For 11 films that contain hydrogen I computed the density of states near the Fermi level and work function with PBE in SIESTA 5.4.2, and the results are collected in the table below.

| crystal | crystal structure | film | DOS within 0.2 eV of the Fermi level (states/eV per atom) | work function (eV) |
|---|---|---|---|---|
| Sn3H(0001) | – | 12 Å, H-capped, H at the surface | 0.025 | 4.488 |
| Ge3Sn3H2(10-10) | – | 11 Å, H-capped, H at the surface | 0.035 | 4.034 |
| LiAgH3(11-20) | R3c | 10.0 Å | 0.065 | 4.334 |
| Lu5H8I2(111) | – | 14 Å, I at the surface | 0.149 | 3.272 |
| LuH2(110) | fluorite | 14.2 Å | 0.194 | 1.670 |
| LiNiH2(001) | – | 7 Å, Li at the surface | 0.294 | 2.401 |
| MoPH(11-20) | P-6m2 | 7.6 Å | 0.388 | 4.694 |
| ZrHfH4(010) | C2/m | 3.5 Å | 0.420 | 2.105 |
| Zr2VCoH6(010) | Amm2 | 3.6 Å | 0.460 | 2.830 |
| Lu5H8N2(111) | – | 14 Å, N at the surface | 0.595 | 6.062 |
| VNiH2(001) | – | 7 Å, V at the surface | 0.699 | 3.953 |

In this table the work function and the density of states near the Fermi level show no clear relation to each other. Of all the entries, VNiH2(001) shows the highest density of states near the Fermi level (0.699 states/eV per atom) and Sn3H(0001) the lowest (0.025 states/eV per atom).